Data for crystals that contain copper: formation energy, minimum optical phonon frequency and bulk modulus

Calculations with PET-OMat-S in UPET 0.3.1 were performed for 12 crystals that contain copper, and the resulting formation energy, minimum optical phonon frequency and bulk modulus are collected in the table below. It should be noted that the mean atomic mass is taken from the formula rather than from the calculations.

| crystal | formation energy (eV/atom) | mean atomic mass (u) | min. optical phonon at Γ (cm⁻¹) | bulk modulus (GPa) |
|---|---|---|---|---|
| ZrCu2PbS4 (Pm) | -0.747 | 69.2 | 36.3 | 60 |
| Zr2CuAgSi4 (P-4m2) | -0.423 | 58.3 | 104.1 | 124 |
| NbCu3Te2S2 (Cmm2) | -0.298 | 75.4 | 38.5 | 65 |
| Mn6AlCuC2 (P4/mmm) | -0.117 | 44.4 | 121.8 | 131 |
| Ti2CuAg (P4mm) | -0.087 | 66.8 | 143.2 | 117 |
| CrCuTe2 (P-3m1) | -0.086 | 92.7 | 58.0 | 65 |
| Ni2Cu3AgSn2 (Pmm2) | 0.009 | 81.7 | 78.4 | 116 |
| Ni2Cu3 (C2/m) | 0.016 | 61.6 | 172.2 | 170 |
| Co3Cu (P-3m1) | 0.035 | 60.1 | 50.5 | 164 |
| NiCuIr (P3m1) | 0.074 | 104.8 | 98.7 | 212 |
| CuPtW6 (Pm-3) | 0.149 | 170.2 | 69.8 | 269 |
| Cu5RhMo2 (Amm2) | 0.254 | 76.6 | 60.4 | 175 |

In this set, the bulk modulus is highest for CuPtW6 and lowest for ZrCu2PbS4, with values of 269 GPa and 60 GPa. A higher bulk modulus tends to go with a higher formation energy in this table. An exception is found in Zr2CuAgSi4 and CrCuTe2: Zr2CuAgSi4 has the higher bulk modulus of the two (124 GPa against 65 GPa), yet its formation energy is lower than that of CrCuTe2 (-0.423 eV/atom against -0.086 eV/atom).